The table lists 6 crystals that contain zirconium with their elastic constant C33, minimum optical phonon frequency and elastic constant C11, all calculated with rev-vdW-DF2 in VASP 6.6.1.

| crystal | structure | C33 (GPa) | min. optical phonon at Γ (cm⁻¹) | C11 (GPa) |
|---|---|---|---|---|
| ZrSiC2 | P-6m2 | 187 | −389 | 249.3 |
| Zr2TiVS8 | P-3m1 | 42 | −142 | 137.0 |
| ZrPbBr6 | P312 | 20 | 11 | 21.2 |
| ZrSeS | P-3m1 | 41 | 28 | 117.3 |
| ZrSeS | P3m1 | 40 | 115 | 120.8 |
| ZrSO | P3m1 | 35 | 205 | 244.8 |

The minimum optical phonon frequency is highest for ZrSO (205 cm⁻¹) and lowest for ZrSiC2 (−389 cm⁻¹). Crystals with a higher elastic constant C33 mostly have a lower minimum optical phonon frequency, though not in every case. One case against the tendency: ZrSeS (P3m1) has an elastic constant C33 of 40 GPa and ZrPbBr6 one of 20 GPa, but the minimum optical phonon frequency of ZrSeS (P3m1) (115 cm⁻¹) is higher than that of ZrPbBr6 (11 cm⁻¹). Negative entries in the phonon table are the usual way of writing imaginary frequencies. An imaginary frequency means the structure, as given, is not stable.